# Mean nearest-neighbour distance and work function of films with (11-20) faces, as calculated

Let's start with the table. It holds the mean nearest-neighbour distance and work function of 18 films with (11-20) faces, all computed with PBE in VASP.

\begin{tabular}{lrrrr}
\hline
crystal & crystal structure & film & mean nearest-neighbour distance (Å) & work function (eV) \\
\hline
Ti(11-20) & hcp & 8.8 Å & 2.7618 & 3.215 \\
HfTiN2(11-20) & P-6m2 & 6.1 Å & 2.0450 & 3.765 \\
ZrHfN2(11-20) & P-6m2 & 6.3 Å & 2.1369 & 3.799 \\
CaSi2(11-20) & – & 8 Å, Ca at the surface & 2.6525 & 3.804 \\
NbMoN2(11-20) & P-6m2 & 7.4 Å & 2.0910 & 4.054 \\
FeCo(11-20) & R-3m & 5.1 Å & 2.4218 & 4.151 \\
In3NiAg(11-20) & P3m1 & 9.3 Å & 2.7046 & 4.215 \\
RuMo(11-20) & R-3m & 5.5 Å & 2.5953 & 4.285 \\
PdTe(11-20) & NiAs type & 4.2 Å & 2.6509 & 4.307 \\
TlBiS2(11-20) & R-3m & 6.2 Å & 2.8765 & 4.323 \\
MoN(11-20) & WC type & 8.6 Å & 2.1250 & 4.330 \\
InNiCu(11-20) & P3m1 & 6.3 Å & 2.5854 & 4.385 \\
AuPdSn2(11-20) & P-3m1 & 8.5 Å & 2.7475 & 4.407 \\
Al3CoNiAg(11-20) & P3m1 & 4.2 Å & 2.4849 & 4.579 \\
NiTe2(11-20) & CdI2 type & 5.8 Å & 2.5073 & 4.715 \\
PtAs2(11-20) & CdI2 type & 3.6 Å & 2.4675 & 4.920 \\
Au5Pd3Pt2(11-20) & – & 7 Å, Pt at the surface & 2.7435 & 5.089 \\
VB2(11-20) & P6/mmm & 6.0 Å & 1.8950 & 5.313 \\
\hline
\end{tabular}

Knowing the mean nearest-neighbour distance of a crystal here doesn't let you guess its work function. There is no clear pattern between them. The work function spans from 3.215 eV for Ti(11-20) up to 5.313 eV for VB2(11-20).